### Density and volume per atom across a set of crystals of space group P-3m1

For 9 crystals of space group P-3m1 I calculated the density and volume per atom with LAK, using VASP. The results are in the table. The mean atomic mass was not a result of the calculations but followed from the formula.

| crystal | mean atomic mass (u) | density (g/cm³) | volume per atom (Å³) |
|---|---|---|---|
| CaAl2C2 | 23.6 | 3.0 | 13.037 |
| Rb2PtGe2 | 102.3 | 3.9 | 43.556 |
| CaAl2Ge2 | 47.9 | 3.6 | 22.024 |
| Al2SnC2 | 39.3 | 4.6 | 14.135 |
| CrWMo2N4 | 60.5 | 10.2 | 9.847 |
| Zr2HfN3 | 67.2 | 9.1 | 12.191 |
| AlIn2N3 | 49.8 | 7.3 | 11.390 |
| Ta2VC3 | 74.8 | 11.7 | 10.657 |
| Li2ScRhO4 | 28.2 | 3.8 | 12.418 |

There was a general tendency for a higher density to go with a smaller volume per atom. This did not hold for Rb2PtGe2 compared with CaAl2C2. With a higher density of 3.9 g/cm³ against 3.0 g/cm³, Rb2PtGe2 still had a larger volume per atom, 43.556 Å³ against 13.037 Å³. Rb2PtGe2 came out denser than CaAl2C2 even though it had the larger volume per atom. This was because its atoms were heavier on average, 102.3 u against 23.6 u, and density is the mean atomic mass divided by the volume per atom. I found a further exception in Al2SnC2 compared with Li2ScRhO4. The density of Al2SnC2 was higher (4.6 g/cm³ vs. 3.8 g/cm³), but the volume per atom of Al2SnC2 was larger (14.135 Å³ vs. 12.418 Å³). Li2ScRhO4 had the smaller volume per atom, yet Al2SnC2 was denser. The reason was the heavier atoms of Al2SnC2, with a mean mass of 39.3 u compared with 28.2 u, since density is the mean atomic mass divided by the volume per atom. In terms of volume per atom, Rb2PtGe2 was at the top with 43.556 Å³ and CrWMo2N4 at the bottom with 9.847 Å³.